The mean nearest-neighbour distance, minimum direct gap and longitudinal speed of sound of 6 crystals that contain sulfur were computed at the WC level with SIESTA. The table below gives the results.

```
crystal           mean nearest-neighbour distance (Å)  minimum direct gap (eV)  longitudinal speed of sound (km/s)
FeRuS4 (P2/m)                                   2.243                    0.971                                7.81
RbYS2 (R-3m)                                    2.883                    2.808                                4.78
Zn4TeSe2S (Pmm2)                                2.424                    0.964                                4.31
BaS2 (C2/c)                                     2.479                    1.302                                3.91
Pb3Te2S (P-3m1)                                 3.114                    0.618                                3.31
PtTeS (F-43m)                                   2.496                    0.758                                3.11
```

The highest longitudinal speed of sound in the table belonged to FeRuS4 (7.81 km/s), the lowest to PtTeS (3.11 km/s). Where the minimum direct gap was larger, the longitudinal speed of sound was usually higher too. An exception appeared between RbYS2 and FeRuS4. The minimum direct gap was 2.808 eV for RbYS2 and 0.971 eV for FeRuS4, but the longitudinal speed of sound was 4.78 km/s and 7.81 km/s, so the longitudinal speed of sound of RbYS2 was lower. For FeRuS4 the minimum direct gap was 0.971 eV and the longitudinal speed of sound 7.81 km/s. For Zn4TeSe2S the minimum direct gap was close, at 0.964 eV, but the longitudinal speed of sound was 4.31 km/s. The 3 crystals that contain tellurium had a mean longitudinal speed of sound of 3.58 km/s. The others had a mean of 5.50 km/s.